This table holds calculated mean nearest-neighbour distance and density for 13 crystals of space group Pmmn. The calculations used PET-OMAD-S as implemented in UPET 0.3.1. Unlike the other columns, the mean atomic mass follows directly from the formula.

| crystal | mean nearest-neighbour distance (Å) | density (g/cm³) | mean atomic mass (u) |
|---|---|---|---|
| InAu3 | 2.90 | 16.41 | 176.43 |
| HfTa3Si4 | 2.59 | 10.89 | 104.21 |
| HfTaSi2 | 2.62 | 10.54 | 103.90 |
| ZrHfSi2 | 2.71 | 7.75 | 81.47 |
| HfNbN2 | 2.21 | 11.42 | 74.85 |
| ZrHfN2 | 2.25 | 10.71 | 74.43 |
| MgPbS2 | 2.65 | 5.65 | 73.91 |
| AlAg | 2.70 | 6.96 | 67.43 |
| Al4CuIr | 2.50 | 6.18 | 60.62 |
| ZrTiSi2 | 2.61 | 5.00 | 48.82 |
| YScN2 | 2.28 | 5.28 | 40.47 |
| GaAlP2 | 2.51 | 4.07 | 39.66 |
| MgCo2O4 | 1.90 | 5.18 | 29.45 |

Where the mean atomic mass is higher, the density is usually higher too. HfTaSi2 runs against this: its mean atomic mass is higher than that of HfNbN2 (103.90 u against 74.85 u), yet its density is lower (10.54 g/cm³ against 11.42 g/cm³).

HfTaSi2 has heavier atoms than HfNbN2 and is still less dense. Its volume per atom is 16.364 Å³, that of HfNbN2 10.883 Å³, and this settles it. Likewise, ZrHfSi2 has a higher mean atomic mass than ZrHfN2 (81.47 u, 74.43 u), and still its density of 7.75 g/cm³ is lower than the 10.71 g/cm³ found for ZrHfN2. Density is mean atomic mass over volume per atom. For ZrHfSi2 the mass is larger, but the volume per atom is 17.451 Å³ against 11.537 Å³ for ZrHfN2, so ZrHfSi2 comes out less dense.